For 12 crystals of 5 elements, the density and mean nearest-neighbour distance given here were obtained from PBEsol calculations carried out with VASP.

| crystal | structure | density (g/cm³) | mean nearest-neighbour distance (Å) |
|---|---|---|---|
| Ca4AlGa3Si4H4 | P3m1 | 3.212 | 2.07 |
| TaNbAl2Pb4O12 | I4/mmm | 9.220 | 2.08 |
| ZrHfTiRuN4 | P2/m | 9.388 | 2.17 |
| Y2Sc4AlIn3N10 | C2 | 6.033 | 2.21 |
| Sc2AlGaS5O | Cm | 3.315 | 2.24 |
| BaSrZrPbO6 | P4_2/mmc | 6.935 | 2.25 |
| Ga2In2SbAsP2 | P1 | 5.139 | 2.46 |
| Al2GaIn4B3Sb10 | C2 | 5.594 | 2.47 |
| Y2Fe2Ni6CuPt | P-6m2 | 8.962 | 2.48 |
| TiSn3TeSe3S4 | Cm | 5.048 | 2.56 |
| Nb4ZnAl6Ag2Si3 | Pmm2 | 6.028 | 2.63 |
| Y3Sc3FeSbP | Pm | 5.157 | 2.77 |

Across these entries, the density does not follow the mean nearest-neighbour distance in any recognizable way.